Calculated formation energy and maximum zone-centre phonon frequency without LO shift: crystals that contain gold

Here you find 11 crystals that contain gold. For each of them, the formation energy and maximum zone-centre phonon frequency without LO shift were calculated with PET-MAD-S 1.6 in UPET 0.3.1, and the table shows the results.

| crystal | formation energy (eV/atom) | max. phonon at Γ, no LO shift (cm⁻¹) |
|---|---|---|
| Ga2Au2C3 (R3m) | 1.069 | 617.8 |
| Na6LiAuS4 (C2/m) | −1.191 | 487.2 |
| Au2SiPbS4 (I222) | −0.473 | 482.0 |
| Au4PbP10 (R3m) | −0.159 | 460.5 |
| Li2AuSn (F-43m) | −0.548 | 341.9 |
| ZnCuAu (Imma) | 0.021 | 328.8 |
| Cu2AuAsS4 (P-42m) | −0.141 | 316.2 |
| AuPd2SnSb (P3m1) | −0.311 | 196.2 |
| CuAuSn (R-3m) | 0.020 | 191.7 |
| CaAuBi (half-Heusler) | −0.807 | 173.3 |
| In8CuAu (C222) | −0.092 | 163.8 |

The formation energy does not follow the maximum zone-centre phonon frequency without LO shift in any clear way here. If you split the table into the 3 crystals that contain sulfur and the rest, the mean formation energy is −0.602 eV/atom for the first group and −0.101 eV/atom for the second. With 1.069 eV/atom, the formation energy of Ga2Au2C3 is the highest in this table. The formation energy of Na6LiAuS4, −1.191 eV/atom, is the lowest.